## Table of maximum zone-centre phonon frequency without LO shift and shear modulus, crystals of three elements

The table lists the maximum zone-centre phonon frequency without LO shift and shear modulus of 11 crystals of three elements, calculated with SevenNet-0 in SevenNet.

```
crystal           max. phonon at Γ, no LO shift (cm⁻¹)  shear modulus (GPa)
LaLuSn6 (P4/mmm)                                    85                  6.6
SrVBi2 (I4/mmm)                                    175                 15.8
CeGd3O4 (Amm2)                                     327                 20.0
Ni2SiGe (P2_1)                                     347                 21.9
Ni2BiSb (P-6m2)                                    203                 27.5
Zn5HgO6 (P3m1)                                     532                 29.0
Mg2V2O7 (C2/m)                                     910                 34.3
Al2CoPt (P4/mmm)                                   347                 35.6
CoNiCu (P3m1)                                      225                 49.7
Sc2CdO4 (spinel)                                   618                 51.2
NiRuSi2 (Pmn2_1)                                   367                 53.3
```

- Where the shear modulus is higher, the maximum zone-centre phonon frequency without LO shift is usually higher too.
- Compare CoNiCu and Zn5HgO6: shear modulus 49.7 GPa against 29.0 GPa, maximum zone-centre phonon frequency without LO shift 225 cm⁻¹ against 532 cm⁻¹. Despite the higher shear modulus, CoNiCu has the lower maximum zone-centre phonon frequency without LO shift.
- LaLuSn6 sits at the bottom in shear modulus with 6.6 GPa. NiRuSi2 sits at the top with 53.3 GPa.